Minimum direct gaps computed for a set of crystals that contain oxygen

Below are the calculated minimum direct gaps of 8 crystals that contain oxygen. The calculations used B3LYP as implemented in the unnamed code. The calculations start from structures that had previously been relaxed with r2SCAN. The mean atomic mass in the table comes from the formula of each crystal rather than from the calculations.

\begin{tabular}{lrrr}
\hline
crystal & structure & mean atomic mass (u) & minimum direct gap (eV) \\
\hline
MoPbO4 & I4\_1/a & 61.2 & 4.3 \\
Sr2ZrHfO6 & Fm-3m & 54.1 & 5.5 \\
Sr2HfGeO6 & Fm-3m & 52.2 & 6.8 \\
WMo2TeO12 & P4 & 43.5 & 2.2 \\
Sr2ZrTiO6 & I4/m & 41.0 & 4.6 \\
Sc2TaVO8 & I-4 & 37.5 & 4.4 \\
MgZn4O5 & I4/mmm & 36.6 & 4.6 \\
TiZnO3 & R-3 & 32.2 & 5.0 \\
\hline
\end{tabular}

Sorting the crystals by mean atomic mass does not bring any clear order into their minimum direct gaps. Among these crystals, Sr2HfGeO6 has the largest minimum direct gap, 6.8 eV, and WMo2TeO12 has the smallest, 2.2 eV.